**Longitudinal speed of sound, formation energy, shear modulus and mean nearest-neighbour distance computed for crystals that contain tantalum**

The longitudinal speed of sound, formation energy, shear modulus and mean nearest-neighbour distance given here for 10 crystals that contain tantalum are results of SevenNet-l3i5 calculations carried out with SevenNet 0.13.0.

```json
[
  {"crystal": "ScTa2AlO8", "structure": "P2", "longitudinal speed of sound (km/s)": 6.5, "formation energy (eV/atom)": -3.03, "shear modulus (GPa)": 76.58, "mean nearest-neighbour distance (Å)": 1.9427},
  {"crystal": "Sr2TaAlO6", "structure": "P4/mcc", "longitudinal speed of sound (km/s)": 6.7, "formation energy (eV/atom)": -3.03, "shear modulus (GPa)": 94.28, "mean nearest-neighbour distance (Å)": 2.1138},
  {"crystal": "TiTaNb2O8", "structure": "Pm", "longitudinal speed of sound (km/s)": 6.7, "formation energy (eV/atom)": -2.62, "shear modulus (GPa)": 72.33, "mean nearest-neighbour distance (Å)": 1.9747},
  {"crystal": "TaNbN2", "structure": "P321", "longitudinal speed of sound (km/s)": 6.3, "formation energy (eV/atom)": -1.14, "shear modulus (GPa)": 121.00, "mean nearest-neighbour distance (Å)": 2.0959},
  {"crystal": "TiTaRu2", "structure": "P4/mmm", "longitudinal speed of sound (km/s)": 5.2, "formation energy (eV/atom)": -0.58, "shear modulus (GPa)": 47.60, "mean nearest-neighbour distance (Å)": 2.6977},
  {"crystal": "TiTa2Co9", "structure": "P-3m1", "longitudinal speed of sound (km/s)": 5.3, "formation energy (eV/atom)": -0.28, "shear modulus (GPa)": 71.29, "mean nearest-neighbour distance (Å)": 2.5559},
  {"crystal": "ScTaFe2", "structure": "Heusler", "longitudinal speed of sound (km/s)": 5.0, "formation energy (eV/atom)": -0.25, "shear modulus (GPa)": 49.23, "mean nearest-neighbour distance (Å)": 2.6647},
  {"crystal": "TaCo2Ru", "structure": "P4/mmm", "longitudinal speed of sound (km/s)": 4.7, "formation energy (eV/atom)": -0.23, "shear modulus (GPa)": 45.90, "mean nearest-neighbour distance (Å)": 2.6512},
  {"crystal": "TaSi2C3", "structure": "Imm2", "longitudinal speed of sound (km/s)": 6.4, "formation energy (eV/atom)": -0.08, "shear modulus (GPa)": 70.44, "mean nearest-neighbour distance (Å)": 1.9345},
  {"crystal": "Ta2Nb4HgSn", "structure": "Pm", "longitudinal speed of sound (km/s)": 4.4, "formation energy (eV/atom)": 0.00, "shear modulus (GPa)": 38.84, "mean nearest-neighbour distance (Å)": 2.7190}
]
```

- A similar shear modulus does not imply a similar formation energy: TiTaNb2O8 and TiTa2Co9 have 72.33 GPa and 71.29 GPa but -2.62 eV/atom and -0.28 eV/atom.
- The formation energy mostly decreases as the shear modulus increases.
- This does not hold for TaNbN2 and ScTa2AlO8. The shear modulus of TaNbN2 is higher, 121.00 GPa against 76.58 GPa, while its formation energy is higher, -1.14 eV/atom against -3.03 eV/atom.
- Averaged over the 3 crystals that contain oxygen, the formation energy is -2.89 eV/atom. Over the other crystals it is -0.37 eV/atom.